I ran r2SCAN calculations in VASP 6.6.1 for 15 point defects in crystals that contain platinum, and the table collects their change in volume per atom, distance to the site's neighbours and maximum gap near the Fermi level.

| crystal | crystal structure | defect | change in volume (%) | mean distance to neighbours (Å) | max. gap near the Fermi level (eV) |
|---|---|---|---|---|---|
| Na2PtH6 | Fm-3m | Pb-doped, cell of 36 atoms | 2.49 | 2.6785 | 2.796 |
| Cs2PtF6 | P-3m1 | 25% Sr | −4.37 | 2.9680 | 2.068 |
| K2PtCl4 | P4/mmm | Pd-doped, cell of 28 atoms | 0.03 | 2.3185 | 1.668 |
| KPt2S3 | R-3m | Se-doped, cell of 24 atoms | 0.79 | 2.4702 | 1.335 |
| PtP2 | Pa-3 | As-doped, cell of 48 atoms | 0.48 | 2.4096 | 1.272 |
| Cs2PtC2 | P-3m1 | Au-doped, cell of 30 atoms | 0.98 | 1.9873 | 1.145 |
| ZrPtSn | half-Heusler | Ga-doped, cell of 48 atoms | −0.41 | 2.7204 | 1.139 |
| TiPtSi | half-Heusler | Au-doped, cell of 24 atoms | 0.75 | 2.5884 | 1.094 |
| TiPtGe | half-Heusler | Lu-doped, cell of 24 atoms | 2.36 | 2.6984 | 0.929 |
| K2PtC2 | P-3m1 | Au-doped, cell of 30 atoms | 0.66 | 1.9853 | 0.881 |
| Cs2PtBr6 | Fm-3m | V-doped, cell of 36 atoms | −0.37 | 2.4945 | 0.876 |
| ScPtSb | half-Heusler | Zr-doped, cell of 48 atoms | 0.18 | 2.7237 | 0.785 |
| ThPtSn | half-Heusler | Hf-doped, cell of 24 atoms | −2.30 | 2.7455 | 0.783 |
| PtS | P4_2/mmc | Pd-doped, cell of 32 atoms | 0.06 | 2.3325 | 0.599 |
| PtSnSe4 | Imma | In-doped, cell of 24 atoms | 1.49 | 2.7610 | 0.599 |

The distance to the site's neighbours hardly separates Pd-doped K2PtCl4 (2.3185 Å) from Pd-doped PtS (2.3325 Å). The maximum gap near the Fermi level does: 1.668 eV against 0.599 eV. Maximum gap near the Fermi level does not follow distance to the site's neighbours in any obvious way in these data.